# Calculated mean nearest-neighbour distance and band gap of crystals that contain germanium

For 8 crystals that contain germanium, the mean nearest-neighbour distance and band gap were calculated with rVV10 in the unnamed plane-wave code. The values are collected in the following table.

```
crystal,structure,mean nearest-neighbour distance (Å),band gap (eV)
GeSe2,I-42d,2.42,1.04
In2GeTe2S2,R3m,2.76,0.00
Ga2GeSb2S7,P3m1,2.61,0.41
Al2Ge2Te5,P-3m1,2.90,0.00
Sc2GaInGe4Te10,P3m1,2.91,0.00
GePbSe2,Pmn2_1,2.85,0.36
MgGe2SnO4,P4mm,2.09,1.34
GeSnSe2,P4mm,2.80,0.18
```

Averaged over the 3 crystals that contain tellurium, the band gap is 0.00 eV. For the remaining crystals the mean is 0.67 eV. For most pairs of crystals, the one with the larger mean nearest-neighbour distance has the smaller band gap. The comparison of GePbSe2 with In2GeTe2S2 departs from the trend: the mean nearest-neighbour distance is 2.85 Å for GePbSe2 and 2.76 Å for In2GeTe2S2, but the band gap is 0.36 eV and 0.00 eV, so GePbSe2 has the larger value.